## Calculated minimum direct gaps for crystals that contain zinc

CP2K was used with LDA to calculate minimum direct gaps. The calculations cover 12 crystals that contain zinc. The table below gives the results. The structures used here come from a prior relaxation with r2SCAN. The mean atomic mass is not a calculated result. It follows directly from the chemical formula.

```
crystal      structure  mean atomic mass (u)  minimum direct gap (eV)
MgZn2CdO4         Amm2                    41                     0.62
MgZn8CdSe10       P3m1                    72                     0.73
Zn5HgTe6            Cm                   108                     0.76
Na2Zn2O3      P4_32_12                    32                     1.22
Zn2GaIn3O8        R-3m                    48                     1.34
Zn2AlIn3O8        R-3m                    45                     1.56
MgZnO2            P3m1                    30                     1.62
ScZn4AlO7     P6_3/mmc                    34                     1.82
CaZnO2        I4_1/amd                    34                     2.94
Mg2ZnO3          P-3m1                    27                     3.02
MgZnO2        I4_1/amd                    30                     3.07
MgSc4ZnO8        F-43m                    28                     3.40
```

The data show an inverse tendency. A higher mean atomic mass generally comes with a smaller minimum direct gap. Compare Zn5HgTe6 with MgZn2CdO4. The mean atomic mass is 108 u for Zn5HgTe6 and 41 u for MgZn2CdO4, so it is higher for Zn5HgTe6. The minimum direct gap is 0.76 eV for Zn5HgTe6 and 0.62 eV for MgZn2CdO4, which is larger for Zn5HgTe6.

Not all of these crystals are known to be makeable. Some exist only on paper, and calculations of this kind do not settle the question.